We report the band gap, effective electron mass and mean nearest-neighbour distance of 13 crystals that contain magnesium, calculated at the PBEsol level with VASP.

```
crystal            band gap (eV)  electron mass (mₑ)  mean nearest-neighbour distance (Å)
Ca2MgO3 (P-3m1)              3.9                0.66                                2.279
Mg3MnO4 (Pm-3m)              1.1                0.33                                2.131
MgZnCd2Te2S2 (P1)            1.2                0.12                                2.479
Mg4ZnCdO6 (P2/m)             2.4                0.29                                2.116
Mg3Cd3SeS5 (Cm)              1.8                0.18                                2.477
Mg4Zr2SiGeN8 (P1)            2.6                0.35                                1.928
MgCd4HgS6 (Cm)               1.0                0.12                                2.501
Mg6Te5Se (P3m1)              2.0                0.21                                2.730
SrMgHfTiO6 (Pmmm)            2.1                0.43                                2.116
MgZn2O3 (Imm2)               1.4                0.22                                1.969
Mg3ZnO4 (R-3m)               3.3                0.33                                2.106
Mg2Hg3S5 (Imm2)              0.7                0.11                                2.476
MgBeCdS3 (P3m1)              2.1                0.24                                2.286
```

The largest band gap in the table belongs to Ca2MgO3 (3.9 eV), the smallest to Mg2Hg3S5 (0.7 eV). A larger band gap mostly goes with a larger effective electron mass, though not in every case.

An exception is Mg6Te5Se, whose band gap of 2.0 eV exceeds that of Mg3MnO4 (1.1 eV), yet whose effective electron mass (0.21 mₑ) is smaller than that of Mg3MnO4 (0.33 mₑ). A mean band gap of 1.4 eV is found for the 5 crystals that contain sulfur. The remaining crystals average 2.4 eV.